Mean nearest-neighbour distance and minimum direct gap across crystals that contain silicon

Here are 12 crystals that contain silicon with their mean nearest-neighbour distance and minimum direct gap. These values come from PBE calculations run in Quantum ESPRESSO.

| crystal | mean nearest-neighbour distance (Å) | minimum direct gap (eV) |
|---|---|---|
| Si5GeC4 (I-4) | 1.96 | 1.06 |
| Si4SnC5 (I-4m2) | 1.93 | 1.24 |
| SiGe2SnO8 (Pmmm) | 1.89 | 1.41 |
| Si6GeC7 (I-4m2) | 1.90 | 1.43 |
| Ti3SiO8 (P2/m) | 1.88 | 1.51 |
| Cu4SiCO6 (C2) | 1.61 | 1.55 |
| SiSnSe4 (I-4) | 2.35 | 1.65 |
| Si2GeSnO8 (Pm) | 1.85 | 2.03 |
| Zn4SiGeO8 (I-4) | 1.79 | 2.36 |
| SiC3 (P6_3mc) | 1.65 | 3.45 |
| Sr2SiCO6 (R32) | 1.65 | 3.47 |
| Zr2SiGeO8 (I-4) | 1.80 | 4.16 |

On the whole, mean nearest-neighbour distance and minimum direct gap move in opposite directions here. Where the mean nearest-neighbour distance is larger, the minimum direct gap is usually smaller. Compare SiSnSe4 with SiGe2SnO8. Although SiSnSe4 has the larger mean nearest-neighbour distance, 2.35 Å against 1.89 Å, its minimum direct gap of 1.65 eV is larger than that of SiGe2SnO8, 1.41 eV. Zr2SiGeO8 and Cu4SiCO6 are also an exception. The mean nearest-neighbour distance of Zr2SiGeO8 (1.80 Å) is larger than that of Cu4SiCO6 (1.61 Å), and still the minimum direct gap of Zr2SiGeO8 (4.16 eV) is larger than the 1.55 eV of Cu4SiCO6.